Computed distance to the site's neighbours and change in volume per atom of point defects in crystals that contain gallium

The table lists 11 point defects in crystals that contain gallium. For each one it gives the distance to the site's neighbours and change in volume per atom. All values were calculated with PBE in VASP.

| crystal | crystal structure | defect | mean distance to neighbours (Å) | change in volume (%) |
|---|---|---|---|---|
| Ti2AlGa | Pmmm | 6.25% Ta, +1% biaxial strain in the (001) plane | 2.8467 | 0.22 |
| YScGa4N6 | Cm | 16.7% C | 2.2182 | 1.50 |
| Al5GaP6 | Cm | Se-doped, cell of 36 atoms | 2.5473 | 0.74 |
| AlGa2B2P5 | R3m | As-doped, cell of 30 atoms | 2.3764 | 0.97 |
| GaSb | wurtzite | 12.5% Te | 2.7980 | 1.68 |
| Al2Ga2SnO8 | C2/m | 12.5% P | 2.6215 | 10.46 |
| GaCuPCl | I2_12_12_1 | 12.5% Si | 2.1814 | 4.62 |
| Al2GaInSb4 | P-4m2 | Zn-doped, cell of 32 atoms | 2.6628 | -0.37 |
| AlGa2As3 | Imm2 | Sn-doped, cell of 30 atoms | 2.6803 | 2.76 |
| Ga2In4As4PN | C222 | 12.5% S | 2.5856 | 0.07 |
| GaInAs2 | P3m1 | N-doped, cell of 36 atoms | 2.1688 | -3.31 |

Does the change in volume per atom follow the distance to the site's neighbours here? Not in any clear way. Al2Ga2SnO8 with 12.5% P has the largest change in volume per atom in the table, at 10.46 %. N-doped GaInAs2 has the smallest, at -3.31 %. Split the table in two. The 3 crystals that contain indium average -1.20 % in change in volume per atom, the rest 2.87 %.